Below are 10 crystals of three elements with their density of states near the Fermi level and Fermi velocity, calculated with LDA (VWN) using FLEUR MaX-R8.1. The geometries used here had been relaxed with PBEsol first. The mean atomic mass comes straight from the formula, not from the calculations.

| crystal | structure | DOS within 0.2 eV of the Fermi level (states/eV per atom) | mean Fermi velocity (×10⁵ m/s) | mean atomic mass (u) |
|---|---|---|---|---|
| Sc2ZnAl | Heusler | 0.63 | 3.3 | 45.57 |
| NbAl2Co | I-4m2 | 0.76 | 2.6 | 51.45 |
| FeNi2Sb | Heusler | 1.26 | 2.4 | 73.75 |
| ZrNi2Sb | Heusler | 0.37 | 6.0 | 82.59 |
| NbAl2Ir | I-4m2 | 0.65 | 3.2 | 84.77 |
| TiTaSi | half-Heusler | 1.53 | 2.5 | 85.63 |
| HfTiGe2 | Cmmm | 0.48 | 3.8 | 92.90 |
| TiTaNb2 | P4mm | 1.63 | 3.8 | 103.66 |
| LiIn2Pt | Heusler | 0.25 | 10.9 | 107.92 |
| CaCdAu2 | Heusler | 0.38 | 9.3 | 136.61 |

As a rule, a higher density of states near the Fermi level comes with a lower Fermi velocity here, with some exceptions. Compare TiTaNb2 and NbAl2Co. The density of states near the Fermi level is 1.63 states/eV per atom for TiTaNb2 and 0.76 states/eV per atom for NbAl2Co, so TiTaNb2 has the higher density of states near the Fermi level. Still, its Fermi velocity of 3.8 ×10⁵ m/s is higher than the 2.6 ×10⁵ m/s of NbAl2Co. By Fermi velocity, LiIn2Pt comes out on top with 10.9 ×10⁵ m/s and FeNi2Sb at the bottom with 2.4 ×10⁵ m/s.